PET-MAD-S 1.6 calculations performed in UPET 0.3.1 provide the densities of the 6 crystals that contain aluminium collected here. No calculation is needed for the mean atomic mass, which follows from the composition given by the formula.

```
crystal            density (g/cm³)  mean atomic mass (u)
AlMo (R-3m)                   6.75                    61
Al4CuPt (I422)                6.62                    61
TaAl5 (P-3m1)                 5.34                    53
AlInSn4P2 (P-6m2)             5.85                    85
Al2GaH9 (P-3m1)               1.84                    11
YScAl4N6 (Pm)                 4.29                    27
```

- Among these crystals, AlMo has the highest density (6.75 g/cm³) and Al2GaH9 the lowest density (1.84 g/cm³).
- Mean atomic mass and density are positively correlated in this set: crystals whose mean atomic mass is higher mostly have a higher density.
- The trend does not hold for AlInSn4P2 and AlMo. Although the mean atomic mass of AlInSn4P2, 85 u, is higher than that of AlMo, 61 u, the density of AlInSn4P2 (5.85 g/cm³) is lower than that of AlMo (6.75 g/cm³).
- The lower density of AlInSn4P2 compared with AlMo, despite its heavier atoms, follows from its volume per atom of 24.086 Å³, against 15.116 Å³. Density being mean atomic mass over volume per atom, no other factor is involved.